Table of band gaps for crystals that contain sulfur

Here are 13 crystals that contain sulfur with their band gaps. The values were calculated with MS2, using VASP. Before these calculations, the structures were relaxed with r2SCAN, which is a different method from the one used for the values here. I should add that the mean atomic mass was not calculated in the runs. You get it from the formula alone.

\begin{tabular}{lrrr}
\hline
crystal & structure & band gap (eV) & mean atomic mass (u) \\
\hline
Hg6Te4SeS & C222 & 0.0 & 152 \\
CdHg2TeSeS & Imm2 & 0.0 & 125 \\
CdHgTeS & Pmm2 & 0.0 & 118 \\
Cd3PbS4 & Pm-3m & 0.0 & 84 \\
TaSN & P2\_1/c & 0.3 & 76 \\
LaCuS2 & R-3m & 2.4 & 67 \\
Ag4SiGeS6 & P1 & 1.2 & 60 \\
BeAg2SnS4 & I-42m & 0.7 & 59 \\
Ge3SnS4 & Pmmm & 0.0 & 58 \\
BeAg2GeS4 & I-42m & 1.1 & 53 \\
AgPS3 & C2/m & 1.7 & 47 \\
Cu3PS3 & R3c & 1.4 & 45 \\
LiHS & Pcca & 4.1 & 13 \\
\hline
\end{tabular}

The mean atomic mass and the band gap mostly move in opposite directions here, with a higher mean atomic mass usually meaning a smaller band gap. An example that does not fit is LaCuS2, whose mean atomic mass of 67 u is higher than the 53 u of BeAg2GeS4, while its band gap, at 2.4 eV, is larger than the 1.1 eV of BeAg2GeS4. Averaged over the 3 crystals that contain cadmium, the band gap is 0.0 eV. For the remaining crystals the mean is 1.3 eV.